**Phonon-limited resistivity at 300 K, bulk modulus and lattice parameter a for crystals of space group P4/mbm that contain silicon**

This table holds calculated phonon-limited resistivity at 300 K, bulk modulus and lattice parameter a for 8 crystals of space group P4/mbm that contain silicon. The method is PBEsol, and the program is the unnamed code.

```
crystal   resistivity from phonons at 300 K (μΩ cm)  bulk modulus (GPa)  a (Å)
Zr2TiSi2                                       44.1               146.7   6.82
Zr2WSi2                                        35.7               183.7   6.67
Ti2WSi2                                        31.2               192.9   6.50
TiNb2Si2                                       27.4               193.3   6.64
TiTa2Si2                                       25.6               205.0   6.60
Ti2TaSi2                                       15.7               177.1   6.66
Zr2TaSi2                                       13.9               168.4   6.83
Zr2NbSi2                                       13.5               162.6   6.84
```

- Of all entries, TiTa2Si2 has the highest bulk modulus (205.0 GPa) and Zr2TiSi2 the lowest (146.7 GPa).
- The bulk modulus is mostly lower where the lattice parameter a is larger.
- Against this tendency, the lattice parameter a of Zr2WSi2 exceeds that of Ti2TaSi2 (6.67 Å against 6.66 Å), while its bulk modulus is higher: 183.7 GPa against 177.1 GPa.
- Mean bulk modulus: 165.3 GPa for the 4 crystals that contain zirconium, 192.1 GPa for the rest.